Calculations with PBEsol in the unnamed plane-wave code provided the band gaps for the 9 crystals that contain thallium in the following table. Mean atomic masses were obtained from the formulas, not from the calculations.

```
crystal,mean atomic mass (u),band gap (eV)
RbTlF3 (Fm-3m),69,1.8
Tl3AsS4 (Pnma),102,1.4
TlMnCl3 (cubic perovskite),73,0.7
LiScTl2Cl6 (Fm-3m),67,3.7
TlSe (Pm-3m),142,0.0
Tl2O (R-3m),142,0.4
Nb3Tl (Pm-3n),121,0.0
TlSe (I4/mcm),142,0.0
TaTlP2O8 (P-3m1),48,3.3
```

Crystals with a larger band gap mostly have a lower mean atomic mass. For Tl2O and Nb3Tl, the tendency is reversed. Although Tl2O has the larger band gap (0.4 eV against 0.0 eV), its mean atomic mass of 142 u is higher than that of Nb3Tl, 121 u.